Survey of crystals of space group P3 that contain oxygen with respect to lattice parameter c, minimum direct gap, density and formation energy

For 6 crystals of space group P3 that contain oxygen, the lattice parameter c, minimum direct gap, density and formation energy were calculated with LDA using VASP 6.6.1. The results are collected in the following table.

```
crystal   c (Å)  minimum direct gap (eV)  density (g/cm³)  formation energy (eV/atom)
Si3GeO8   8.747                    4.593              2.5                      -2.789
Si3SnO8   8.989                    3.454              2.7                      -2.723
Cs4WSO6   7.891                    2.277              4.9                      -2.011
TiSi3O8   8.872                    4.419              2.1                      -3.145
Cs4WSeO6  7.873                    2.248              5.0                      -1.870
Cs4WTeO6  7.839                    2.173              5.2                      -1.881
```

- The lattice parameter c ranges from 7.839 Å for Cs4WTeO6 to 8.989 Å for Si3SnO8.
- There is a general tendency for the density to be lower in crystals with a larger lattice parameter c.
- One departure from the trend concerns Si3SnO8 and Si3GeO8. With a lattice parameter c of 8.989 Å, Si3SnO8 lies above Si3GeO8 at 8.747 Å, but its density, 2.7 g/cm³, is higher than that of Si3GeO8, 2.5 g/cm³.
- For the 3 crystals that contain silicon, the lattice parameter c averages 8.869 Å. The corresponding figure for the other crystals is 7.868 Å.